## Band gap and effective electron mass for a set of crystals of three elements

The band gap and effective electron mass of 12 crystals of three elements were computed with mBJ in VASP 6.6.1. The table collects the results. Structural relaxation had been done with PBEsol before these calculations.

| crystal | band gap (eV) | electron mass (mₑ) |
|---|---|---|
| Sc3TaO7 (C222_1) | 4.620 | 1.73 |
| LaSF (P4/nmm) | 2.410 | 0.81 |
| K2Sn2Se5 (C2/c) | 1.542 | 0.63 |
| SnSiO4 (F-43m) | 5.156 | 0.56 |
| Ag3AsSe3 (R3c) | 0.965 | 0.53 |
| LiInO2 (P4_12_12) | 3.616 | 0.49 |
| BiSbSe3 (Cc) | 0.589 | 0.48 |
| ZrSn3O8 (P2) | 4.136 | 0.41 |
| MgCdO2 (P-4m2) | 2.849 | 0.39 |
| AlInO3 (R-3c) | 3.874 | 0.36 |
| ZnSiN2 (Pna2_1) | 4.479 | 0.36 |
| AlInS3 (R-3c) | 2.364 | 0.20 |

The effective electron mass is largest for Sc3TaO7 and smallest for AlInS3. In this set, the band gap does not follow the effective electron mass in any clear way.